Calculated distance to the site's neighbours and change in volume per atom for point defects in crystals that contain silicon

The table below lists the distance to the site's neighbours and change in volume per atom of 17 point defects in crystals that contain silicon, all calculated with PET-OMat-S in UPET.

\begin{tabular}{lrrrr}
\hline
crystal & crystal structure & defect & mean distance to neighbours (Å) & change in volume (\%) \\
\hline
PdPt3Si4 & Pm & 16.7\% Co, +1.5\% biaxial strain in the (010) plane & 2.604 & -2.6 \\
Si4GeC3 & P-43m & Ga-doped, cell of 32 atoms & 2.165 & 0.9 \\
HfTiSiC & Pmc2\_1 & B-doped, cell of 32 atoms & 2.089 & 0.6 \\
SiGeO4 & Cc & 16.7\% Al & 1.750 & 2.0 \\
Al2SiO5 & Pnma & Ge-doped, cell of 32 atoms & 1.754 & 1.5 \\
Si5GeN8 & I-4 & Al-doped, cell of 56 atoms & 1.886 & 0.8 \\
Si3GeO8 & C2/m & Ag-doped, cell of 36 atoms & 2.022 & 4.5 \\
SiO2 & I-42d & 6.25\% Fe & 1.851 & 0.5 \\
Si11Ge & Pmm2 & As-doped, cell of 24 atoms & 2.453 & 0.4 \\
TaNbSi2C4 & P3m1 & In-doped, cell of 32 atoms & 2.210 & 2.8 \\
WSiGe & Cmmm & As-doped, cell of 36 atoms & 2.727 & 0.7 \\
SiGeSnN4 & P2\_1/m & Sb-doped, cell of 28 atoms & 2.012 & 0.1 \\
HfSi5N8 & Pm & Bi-doped, cell of 42 atoms & 2.159 & 3.6 \\
W3MoSi6Ge2 & Imm2 & 16.7\% Zn & 2.684 & 1.3 \\
Pd2Si & P-62m & 16.7\% Al & 2.544 & 0.9 \\
Si5C & I-4m2 & N-doped, cell of 30 atoms & 2.075 & -0.1 \\
PdPt2IrSi4 & Pm & 25\% Al & 2.618 & 1.6 \\
\hline
\end{tabular}

In this table I can't see any clear relation between change in volume per atom and distance to the site's neighbours. In this set, Ag-doped Si3GeO8 has the largest change in volume per atom, 4.5 %, and PdPt3Si4 with 16.7% Co the smallest, −2.6 %. If you take the 3 entries that contain palladium, their change in volume per atom averages 0.0 %. For the others the average is 1.4 %.